For this report, 18 crystals of space group P-3m1 were studied. Their elastic constant C12 and elastic constant C13, as calculated with PBE in GPAW 26.7.0, are shown in the table.

| crystal | C12 (GPa) | C13 (GPa) |
|---|---|---|
| Ta2VC3 | 156.8 | 200 |
| Y2O3 | 136.7 | 92 |
| Sc2AlN3 | 119.8 | 89 |
| YSc2N3 | 94.4 | 86 |
| NiPdBi2 | 71.0 | 77 |
| Al3NiCu2 | 96.3 | 70 |
| CuAuSn2 | 66.8 | 51 |
| CdPb2S3 | 47.3 | 43 |
| Pb3SeS2 | 27.0 | 38 |
| CdPb2Se3 | 39.6 | 38 |
| Ge3TeS2 | 26.5 | 37 |
| CdPb2Te3 | 30.7 | 30 |
| SiGe | 41.1 | 26 |
| CaMg2Sb2 | 27.5 | 21 |
| Mg3Bi2 | 32.4 | 20 |
| K2TiF6 | 19.4 | 14 |
| Rb2SnF6 | 17.1 | 13 |
| Rb2PtC2 | 16.7 | 8 |

Among these crystals, the elastic constant C13 is highest for Ta2VC3 (200 GPa) and lowest for Rb2PtC2 (8 GPa). As a rough trend, the elastic constant C13 is higher for crystals whose elastic constant C12 is higher. Mg3Bi2 and Ge3TeS2 go against this tendency. Mg3Bi2 has the higher elastic constant C12 of the two (32.4 GPa against 26.5 GPa), but its elastic constant C13 (20 GPa) is lower than that of Ge3TeS2 (37 GPa). For CdPb2S3 43 GPa, CdPb2Se3 38 GPa, CdPb2Te3 30 GPa, where only one element is replaced by the next one down its group, the elastic constant C13 goes down with each step.